The following table gathers 11 point defects in crystals that contain arsenic, together with their outward shift of the neighbours, maximum gap near the Fermi level and maximum shift of a host atom as calculated at the r2SCAN level in VASP 6.6.1.

```
crystal      crystal structure                                               defect  mean outward shift of neighbours (Å)  max. gap near the Fermi level (eV)  max. shift of a host atom (Å)
AlGaIn2As4                 R3m                  Ga-on-Al antisite, cell of 32 atoms                                 0.006                               0.355                           0.01
Al4Ga2As3P3                 Pm    Ga-on-Al antisite (site 1 of 4), cell of 24 atoms                                 0.004                               1.637                           0.01
Sr3AsBr3                 Pm-3m                         As vacancy, cell of 27 atoms                                 0.073                               0.985                           0.07
Al2In4SbAs5                 Cm    Sb-on-As antisite (site 4 of 5), cell of 36 atoms                                 0.133                               0.565                           0.16
Al5AsP4                    I-4                  Al-on-As antisite, cell of 40 atoms                                 0.114                               0.508                           0.17
Al3As2P                  I-4m2                          P vacancy, cell of 29 atoms                                -0.156                               1.194                           0.18
GaAs               zinc blende                         As vacancy, cell of 31 atoms                                -0.203                               0.747                           0.20
Al3AsP2                   Imm2  Al vacancy (next to 2 As and 2 P), cell of 29 atoms                                -0.113                               1.405                           0.26
GaIn2AsP2                 P3m1  In vacancy (next to 3 As and 1 P), cell of 23 atoms                                -0.291                               0.353                           0.35
AlGa3Sb2As2               Pmm2           Ga vacancy (site 2 of 4), cell of 31 atoms                                -0.315                               0.364                           0.43
GeAsSe                       –                  As vacancy, sheet, cell of 23 atoms                                -0.011                               0.935                           0.86
```

- If you plot the maximum shift of a host atom against the outward shift of the neighbours, most points follow a falling trend, so a larger outward shift of the neighbours usually means a smaller maximum shift of a host atom.
- Not every pair follows the trend. Compare the Al-on-As antisite in Al5AsP4 and the Ga-on-Al antisite in Al4Ga2As3P3: the outward shift of the neighbours is 0.114 Å for the Al-on-As antisite in Al5AsP4 and 0.004 Å for the Ga-on-Al antisite in Al4Ga2As3P3, while the maximum shift of a host atom is 0.17 Å and 0.01 Å, so here the maximum shift of a host atom is larger for the crystal whose outward shift of the neighbours is larger.
- The outward shift of the neighbours ranges from -0.315 Å for the Ga vacancy in AlGa3Sb2As2 up to 0.133 Å for the Sb-on-As antisite in Al2In4SbAs5.